# Crystals with the rock-salt structure: calculated elastic constant C44 and mean nearest-neighbour distance

Listed below are 6 crystals with the rock-salt structure together with their elastic constant C44 and mean nearest-neighbour distance, as calculated with rVV10 in Quantum ESPRESSO.

| crystal | C44 (GPa) | mean nearest-neighbour distance (Å) |
|---|---|---|
| MgO | 142.59 | 2.126 |
| ScN | 165.02 | 2.264 |
| ZrN | 113.55 | 2.313 |
| InN | 114.02 | 2.374 |
| ZrSi | 23.05 | 2.713 |
| ZrAs | 31.38 | 2.758 |

- As a rule, crystals with a larger mean nearest-neighbour distance tend to have a lower elastic constant C44, though the tendency is not strict.
- The tendency breaks down for ScN and MgO: ScN has the larger mean nearest-neighbour distance of the two (2.264 Å against 2.126 Å), yet its elastic constant C44 (165.02 GPa) is higher than that of MgO (142.59 GPa).
- Averaged over the 3 crystals that contain zirconium, the elastic constant C44 is 55.99 GPa, compared with 140.54 GPa for the remaining ones.